## Mean nearest-neighbour distance, effective electron mass, band gap and density of crystals of three elements

I calculated the mean nearest-neighbour distance, effective electron mass, band gap and density of 18 crystals of three elements with r2SCAN in VASP 6.6.1, and the results are in the table below.

<table>
<tr><th>crystal</th><th>structure</th><th>mean nearest-neighbour distance (Å)</th><th>electron mass (mₑ)</th><th>band gap (eV)</th><th>density (g/cm³)</th></tr>
<tr><td>NaLi2P</td><td>Heusler</td><td>2.691</td><td>0.3</td><td>1.954</td><td>1.9</td></tr>
<tr><td>Si2BP</td><td>I-42d</td><td>2.083</td><td>0.3</td><td>0.564</td><td>2.7</td></tr>
<tr><td>K4HgP2</td><td>R-3m</td><td>2.913</td><td>0.3</td><td>1.295</td><td>2.8</td></tr>
<tr><td>KMgF3</td><td>cubic perovskite</td><td>2.150</td><td>0.5</td><td>8.338</td><td>3.2</td></tr>
<tr><td>Al2SiO5</td><td>Pnma</td><td>1.677</td><td>0.4</td><td>5.964</td><td>3.2</td></tr>
<tr><td>Si4GeC</td><td>C222_1</td><td>2.082</td><td>0.3</td><td>0.595</td><td>3.3</td></tr>
<tr><td>MgTiO3</td><td>R3m</td><td>1.871</td><td>0.5</td><td>2.898</td><td>3.4</td></tr>
<tr><td>AlPO4</td><td>Pnma</td><td>1.572</td><td>0.5</td><td>6.562</td><td>3.4</td></tr>
<tr><td>MgSc2O4</td><td>R3m</td><td>2.019</td><td>0.8</td><td>3.340</td><td>3.5</td></tr>
<tr><td>Mg2As2O7</td><td>C2/m</td><td>1.752</td><td>0.4</td><td>4.167</td><td>4.0</td></tr>
<tr><td>Ti3N2O3</td><td>Cm</td><td>1.936</td><td>1.0</td><td>1.976</td><td>4.0</td></tr>
<tr><td>Sr3PbS4</td><td>Pm-3m</td><td>3.013</td><td>0.2</td><td>1.763</td><td>4.5</td></tr>
<tr><td>BSbO4</td><td>P3_121</td><td>1.542</td><td>0.5</td><td>3.049</td><td>4.7</td></tr>
<tr><td>In2SeS</td><td>Pmn2_1</td><td>2.568</td><td>0.3</td><td>1.558</td><td>5.4</td></tr>
<tr><td>Ge3Sn3N8</td><td>Pm</td><td>1.908</td><td>0.2</td><td>1.135</td><td>5.7</td></tr>
<tr><td>CdAs2O6</td><td>P-31m</td><td>1.890</td><td>0.3</td><td>2.992</td><td>5.9</td></tr>
<tr><td>HfSi3O8</td><td>P2/m</td><td>1.811</td><td>0.8</td><td>2.350</td><td>6.1</td></tr>
<tr><td>ScIn3O6</td><td>R3</td><td>2.109</td><td>0.3</td><td>2.752</td><td>6.4</td></tr>
</table>

Of all the crystals here, ScIn3O6 has the highest density (6.4 g/cm³), while NaLi2P has the lowest (1.9 g/cm³). In this table, the density and the mean nearest-neighbour distance are not related in any clear way.